Calculated Poisson's ratio, maximum zone-centre phonon frequency without LO shift and elastic constant C33 of crystals of space group I4/mmm

For 9 crystals of space group I4/mmm I computed the Poisson's ratio, maximum zone-centre phonon frequency without LO shift and elastic constant C33 with PBEsol in the unnamed plane-wave code. The table gives the results.

```
crystal,Poisson's ratio,"max. phonon at Γ, no LO shift (cm⁻¹)",C33 (GPa)
Pb4Bi2O,0.380,140.08,100.5
AgPd3,0.371,216.80,219.5
ScPd7As2,0.365,239.21,206.2
Ta8Au,0.341,181.25,283.6
TaNb2W5,0.319,265.19,448.9
Sc2Ga4FeGe2,0.295,314.08,185.0
La4InTe3,0.294,150.07,146.2
Ti3MoC4,0.206,659.69,633.7
MoSi2,0.163,437.71,524.5
```

The highest Poisson's ratio I found is that of Pb4Bi2O (0.380). The lowest Poisson's ratio is that of MoSi2 (0.163). Most crystals with a higher Poisson's ratio have a lower maximum zone-centre phonon frequency without LO shift. This does not hold for ScPd7As2 and La4InTe3. With 0.365 against 0.294, ScPd7As2 has the higher Poisson's ratio, yet its maximum zone-centre phonon frequency without LO shift is higher: 239.21 cm⁻¹ against 150.07 cm⁻¹.